Density and shear modulus: results for crystals that contain platinum

The table below lists density and shear modulus for 11 crystals that contain platinum, calculated with MACE-MPA-0 in MACE 0.3.16. The mean atomic mass column is derived from the formula and was not calculated.

```
crystal        structure  density (g/cm³)  shear modulus (GPa)  mean atomic mass (u)
CoNiPt2           I4/mmm             15.6                   99                   127
Hf2NiPtSi2        P2_1/m             11.9                   92                   111
MnFePdPt5           Amm2             16.4                   88                   149
Fe3Ni2Pt            Pmma             10.8                   79                    80
Pt4Ir               I4/m             21.0                   77                   195
Pt8Si7Ge              Cm             12.3                   63                   114
Ni5PtSi4Ge2           Pm              8.2                   58                    62
AuPd3Pt             Pmmm             14.8                   48                   142
Zn4Ni2PdPt          Pmmm             10.5                   46                    85
La2AlPt4Si2Ge     P2_1/m             10.5                   33                   121
NiPtRuSi6           P3m1              6.4                   23                    58
```

Density and shear modulus tend to rise together: where density is higher, shear modulus is usually higher. Compare Pt4Ir and Hf2NiPtSi2: Pt4Ir has the higher density (21.0 g/cm³, 11.9 g/cm³), yet its shear modulus of 77 GPa is lower than that of Hf2NiPtSi2, 92 GPa. CoNiPt2 has the highest shear modulus, 99 GPa, and NiPtRuSi6 the lowest, 23 GPa.

These calculations do not show whether all of these crystals can be made. Some exist only on paper.